# Calculated values of density of states near the Fermi level and defect formation energy across lead vacancies in crystals that contain lead

For 6 lead vacancies in crystals that contain lead, we report the density of states near the Fermi level and defect formation energy as obtained from calculations with PBE, run in Quantum ESPRESSO 7.5.

```
crystal   crystal structure                                       defect  DOS within 0.4 eV of the Fermi level (states/eV per atom)  defect formation energy (eV)
SiGe2Pb3               P3m1  Pb vacancy (next to 4 Ge), cell of 23 atoms                                                       0.33                          0.61
AgPb              CsCl type                 Pb vacancy, cell of 31 atoms                                                       0.37                          0.64
Au4PbBi               F-43m                 Pb vacancy, cell of 23 atoms                                                       0.38                          0.90
GePb3C2                P3m1   Pb vacancy (next to 3 C), cell of 23 atoms                                                       0.39                          2.80
GePb2                 I-4m2  Pb vacancy (next to 4 Ge), cell of 29 atoms                                                       0.45                          1.08
Ta6InPb                Pm-3                 Pb vacancy, cell of 31 atoms                                                       1.16                          2.56
```

The defect formation energy ranges from 0.61 eV for the Pb vacancy in SiGe2Pb3 up to 2.80 eV for the Pb vacancy in GePb3C2. As a rule, though not without exceptions, the crystals whose defect formation energy is higher are also those whose density of states near the Fermi level is higher. Set against the Pb vacancy in GePb2, the Pb vacancy in GePb3C2 breaks the pattern: with 2.80 eV its defect formation energy is higher than the 1.08 eV of the Pb vacancy in GePb2, but with 0.39 states/eV per atom its density of states near the Fermi level is lower than the 0.45 states/eV per atom of the Pb vacancy in GePb2.

The defects considered here are neutral, with energies given for atoms exchanged with the pure elements.